The maximum atomic spin moments of 10 crystals of space group P4/mmm are listed below. They were computed with Quantum ESPRESSO, using LDA. The crystal structures had been relaxed with PBE before these calculations. The column with the mean atomic mass is not a computed result. It is derived from the formula.

| crystal | mean atomic mass (u) | max. spin moment of an atom (μB) |
|---|---|---|
| Mn2GaAu | 94 | 3.36 |
| VCdSO2 | 45 | 0.43 |
| MnFePt6 | 160 | 3.74 |
| GaNi6Ge | 62 | 0.01 |
| Ni9PdPt2 | 85 | 0.77 |
| Ba2HfMnO6 | 60 | 2.47 |
| Ba2NbCoO6 | 52 | 2.34 |
| FeNiPt2 | 126 | 3.17 |
| TiAlCo2 | 48 | 0.00 |
| Mn6Cd2CN | 58 | 2.42 |

At the top of the range in maximum atomic spin moment stands MnFePt6, with 3.74 μB. At the bottom stands TiAlCo2, with 0.00 μB. Most crystals with a higher mean atomic mass also have a larger maximum atomic spin moment. The rule is not strict.

Compare GaNi6Ge with Ba2NbCoO6. The mean atomic mass is higher for GaNi6Ge (62 u) than for Ba2NbCoO6 (52 u). Still, the maximum atomic spin moment of GaNi6Ge is smaller, at 0.01 μB against 2.34 μB. Ni9PdPt2 and Ba2HfMnO6 also depart from the trend. With 85 u, Ni9PdPt2 has a higher mean atomic mass than Ba2HfMnO6, which has 60 u. The maximum atomic spin moment of Ni9PdPt2 (0.77 μB) is still smaller than the maximum atomic spin moment of Ba2HfMnO6 (2.47 μB). The maximum atomic spin moment averages 3.00 μB over the 4 crystals that contain manganese. Over the rest it averages 1.12 μB.